Volume per atom, elastic constant C11 and elastic constant C44 for a set of crystals that contain cobalt

The following values of volume per atom, elastic constant C11 and elastic constant C44 were calculated for 9 crystals that contain cobalt with PET-OMat-S, using UPET 0.3.1.

| crystal | structure | volume per atom (Å³) | C11 (GPa) | C44 (GPa) |
|---|---|---|---|---|
| CoNi2Ru | F-43m | 11.860 | 138 | 127.8 |
| Co2NiIr | P4/mmm | 11.874 | 343 | 156.7 |
| Fe5Co6NiPt2 | P4mm | 11.997 | 233 | 120.5 |
| MgCoO2 | R3m | 12.287 | 195 | 36.0 |
| Co3Au | Cu3Au type | 12.660 | 257 | 116.1 |
| Ti4Al3CoCu8 | P4/mmm | 13.593 | 134 | 93.1 |
| FeCoPd2 | F-43m | 13.832 | 135 | 73.3 |
| Co2SbP | P-6m2 | 14.514 | 210 | 59.2 |
| TaCoSn | half-Heusler | 17.670 | 303 | 66.3 |

- At 17.670 Å³, the volume per atom of TaCoSn is the largest in the set. That of CoNi2Ru, 11.860 Å³, is the smallest.
- The elastic constant C44 is mostly lower where the volume per atom is larger, though not in every case.
- The tendency does not hold for FeCoPd2 and MgCoO2. The volume per atom of FeCoPd2 is larger, 13.832 Å³ against 12.287 Å³, but its elastic constant C44, 73.3 GPa, is higher than that of MgCoO2, 36.0 GPa.
- The mean volume per atom is 11.910 Å³ among the 3 crystals that contain nickel and 14.093 Å³ among the others.